For 10 crystals of four elements, we calculated the elastic constant C13, longitudinal speed of sound and Poisson's ratio with PET-MAD-S 1.6, using UPET, and gathered the results in the table. Mean atomic masses need no calculations of this kind, since the formula fixes them.

\begin{tabular}{lrrrr}
\hline
crystal & C13 (GPa) & longitudinal speed of sound (km/s) & Poisson's ratio & mean atomic mass (u) \\
\hline
ZnHg3Te3Se (R3m) & 28.3 & 2.8 & 0.381 & 141 \\
In2AgBiSe2 (I-4m2) & 36.2 & 3.1 & 0.365 & 117 \\
LuAgSeS (I4\_1md) & 48.9 & 3.9 & 0.330 & 98 \\
AlGaHgSe4 (I-4) & 30.5 & 3.4 & 0.259 & 88 \\
Hf2TaNbN4 (P3m1) & 94.2 & 6.1 & 0.203 & 86 \\
GeSnSeS (P4/mmm) & 15.1 & 4.2 & 0.273 & 76 \\
MgZn2CdS4 (P-42m) & 57.3 & 5.1 & 0.335 & 49 \\
SrZnNF (P4/nmm) & 56.6 & 4.8 & 0.345 & 47 \\
Sc2AlInN4 (R3m) & 93.0 & 8.5 & 0.236 & 36 \\
CaMgNF (I-4m2) & 44.6 & 7.3 & 0.243 & 24 \\
\hline
\end{tabular}

The elastic constant C13 generally follows the longitudinal speed of sound. Crystals with a higher longitudinal speed of sound mostly show a higher elastic constant C13, even if not all of them do. Not every crystal fits. GeSnSeS has a longitudinal speed of sound of 4.2 km/s and In2AgBiSe2 one of 3.1 km/s, so the longitudinal speed of sound of GeSnSeS is higher. Yet the elastic constant C13 of GeSnSeS is lower: 15.1 GPa against 36.2 GPa. The same thing happens with CaMgNF and MgZn2CdS4. With 7.3 km/s, CaMgNF has the higher longitudinal speed of sound of the two (MgZn2CdS4 has 5.1 km/s), and still its elastic constant C13 is lower, at 44.6 GPa against 57.3 GPa for MgZn2CdS4. Among the 5 crystals that contain selenium, the mean elastic constant C13 is 31.8 GPa. The remaining crystals average 69.1 GPa. Of all the crystals here, Hf2TaNbN4 has the highest elastic constant C13 (94.2 GPa) and GeSnSeS the lowest (15.1 GPa).